Calculated formation energy, density and volume per atom for crystals of space group Pnnm

Calculated formation energy, density and volume per atom of 10 crystals of space group Pnnm are collected in the table. All values were obtained with PET-OMat-S in UPET.

| crystal | formation energy (eV/atom) | density (g/cm³) | volume per atom (Å³) |
|---|---|---|---|
| RuAs2 | -0.357 | 8.1 | 17.187 |
| FeP2 | -0.570 | 5.1 | 12.681 |
| InSe | -0.486 | 5.5 | 29.005 |
| AlSe | -0.639 | 3.2 | 27.304 |
| SiGe | 0.025 | 3.8 | 21.942 |
| Pt2B | -0.256 | 16.7 | 13.312 |
| SiN | -0.894 | 2.7 | 12.738 |
| CrGeTe2 | 0.003 | 6.1 | 25.864 |
| CoSb2 | -0.149 | 8.2 | 20.462 |
| GaSe | -0.500 | 4.5 | 27.370 |

The volume per atom spans from 12.681 Å³ for FeP2 to 29.005 Å³ for InSe. The volume per atom and the formation energy show no clear relation in this set. The 3 crystals that contain selenium have a mean volume per atom of 27.893 Å³, compared with 17.741 Å³ for the others.